We ran PBE+U calculations in VASP 6.6.1 on 10 crystals that contain strontium and collected their net spin moment per atom and band gap on the k-point mesh in the table below. Zero stands for any gap under 0.1 eV.

| crystal | structure | net moment per atom (μB) | gap on the k-point mesh (eV) |
|---|---|---|---|
| Sr2MnP2O8 | C2/m | 0.0 | 3.08 |
| Na3Sr2VO6 | Fddd | 0.0 | 2.20 |
| Sr3VZnO6 | Cc | 0.1 | 1.83 |
| Sr2ScCoO5 | Ima2 | 0.0 | 1.71 |
| Sr4Co6O13 | Fmm2 | 0.0 | 1.19 |
| Sr3NiRhO6 | R-3c | 0.1 | 0.00 |
| SrNi2O4 | Pnma | 0.3 | 0.00 |
| Sr3CaMn4O12 | C2 | 0.6 | 0.00 |
| Sr5V2InO10 | I4/mmm | 0.2 | 0.00 |
| Sr3Mn2SbO8 | Pmm2 | 0.5 | 0.00 |

There is a rough trend in the table: a larger band gap on the k-point mesh mostly comes with a smaller net spin moment per atom. An exception to watch for is Sr3VZnO6. Its band gap on the k-point mesh of 1.83 eV is above the 1.19 eV of Sr4Co6O13, and still its net spin moment per atom (0.1 μB) is larger than that of Sr4Co6O13 (0.0 μB).